The table lists the net spin moment per atom, surface energy and work function of 8 films that contain vanadium, calculated with PBE in the unnamed code.

```json
[
  {"crystal": "VTeO(100)", "crystal structure": "Cmmm", "film": "6.4 Å", "net moment per atom (μB)": 0.3, "surface energy (J/m²)": 0.1, "work function (eV)": 5.07},
  {"crystal": "CsVAs2Te7(100)", "crystal structure": "C2", "film": "10.6 Å", "net moment per atom (μB)": 0.1, "surface energy (J/m²)": 0.2, "work function (eV)": 4.42},
  {"crystal": "TiVO4(010)", "crystal structure": "Pmn2_1", "film": "3.7 Å", "net moment per atom (μB)": 0.1, "surface energy (J/m²)": 0.4, "work function (eV)": 4.78},
  {"crystal": "VO2(100)", "crystal structure": "P4_2/mnm", "film": "9.2 Å", "net moment per atom (μB)": 0.3, "surface energy (J/m²)": 0.4, "work function (eV)": 5.75},
  {"crystal": "VPt3(111)", "crystal structure": "Cu3Au type", "film": "11.3 Å", "net moment per atom (μB)": 0.2, "surface energy (J/m²)": 1.7, "work function (eV)": 5.21},
  {"crystal": "VCrPt4(100)", "crystal structure": "C2/m", "film": "4.2 Å", "net moment per atom (μB)": 0.7, "surface energy (J/m²)": 2.0, "work function (eV)": 5.35},
  {"crystal": "VSi3C4(11-20)", "crystal structure": "P3m1", "film": "4.7 Å", "net moment per atom (μB)": 0.0, "surface energy (J/m²)": 2.4, "work function (eV)": 4.84},
  {"crystal": "VFeB2(010)", "crystal structure": "Amm2", "film": "4.5 Å", "net moment per atom (μB)": 0.4, "surface energy (J/m²)": 3.7, "work function (eV)": 4.44}
]
```

Within this set, the net spin moment per atom shows no consistent dependence on the surface energy. In terms of surface energy, VFeB2(010) (3.7 J/m²) and VTeO(100) (0.1 J/m²) mark the two ends of the range.